Films that contain hafnium, calculated work function and density of states near the Fermi level

This table holds calculated values of the work function and density of states near the Fermi level for 8 films that contain hafnium. All calculations used AM05 and were run in SIESTA. We did not relax the structures with the same method: that step was done with PBE.

| crystal | crystal structure | film | work function (eV) | DOS within 0.2 eV of the Fermi level (states/eV per atom) |
|---|---|---|---|---|
| Hf2TaNbC4(010) | C2/m | 8.1 Å | 3.398 | 0.28 |
| HfN(10-10) | NiAs type | 10.9 Å | 3.072 | 0.38 |
| HfTiSi2Ge2(110) | F222 | 8.7 Å | 3.738 | 0.53 |
| HfCo2WSi2(010) | Pmc2_1 | 21.2 Å | 3.451 | 0.60 |
| MgZr3Hf2(11-20) | – | 10 Å, Mg at the surface | 2.696 | 1.09 |
| LiZr3Hf2(11-20) | – | 10 Å, Li at the surface | 2.593 | 1.12 |
| HfRh3(111) | Cu3Au type | 6.8 Å | 4.403 | 1.20 |
| Zr3Hf2Ga(11-20) | – | 10 Å, Ga at the surface | 3.273 | 1.26 |

No clear tendency links the density of states near the Fermi level to the work function in this table. The density of states near the Fermi level ranges from 0.28 states/eV per atom for Hf2TaNbC4(010) to 1.26 states/eV per atom for Zr3Hf2Ga(11-20). For the 3 entries that contain zirconium, the density of states near the Fermi level averages 1.16 states/eV per atom. The remaining entries average 0.60 states/eV per atom.